For 14 crystals of space group Fm-3m, the band gaps were calculated with PBE in CP2K 2026.2 and are given in the table. All structures had been relaxed with PBEsol before the values were calculated. Unlike the other values, the mean atomic mass is obtained from the formula alone.

| crystal | band gap (eV) | mean atomic mass (u) |
|---|---|---|
| SrHf2PbO6 | 3.216 | 74.8 |
| Sr2TiSnO6 | 3.198 | 43.8 |
| SrZr2PbO6 | 3.064 | 57.3 |
| La2ScGaO6 | 2.967 | 48.8 |
| Ba2TaBiO6 | 2.626 | 76.1 |
| La2ScInO6 | 2.387 | 53.4 |
| Zr3SnO4F6 | 2.166 | 40.7 |
| Na2ScAgF6 | 1.938 | 31.3 |
| NaSr2BrO6 | 0.858 | 37.4 |
| Mg2ZrPbO6 | 0.611 | 44.3 |
| Nb3V | 0.000 | 82.4 |
| CuPt7 | 0.000 | 178.6 |
| La2ScTiO6 | 0.000 | 46.7 |
| KIn3 | 0.000 | 95.9 |

A similar mean atomic mass does not imply a similar band gap: Sr2TiSnO6 and Mg2ZrPbO6 have 43.8 u and 44.3 u but 3.198 eV and 0.611 eV. The mean atomic mass and the band gap do not appear to be related in any clear way here. Averaged over the 10 crystals that contain oxygen, the band gap is 2.109 eV. Over the other crystals it is 0.484 eV.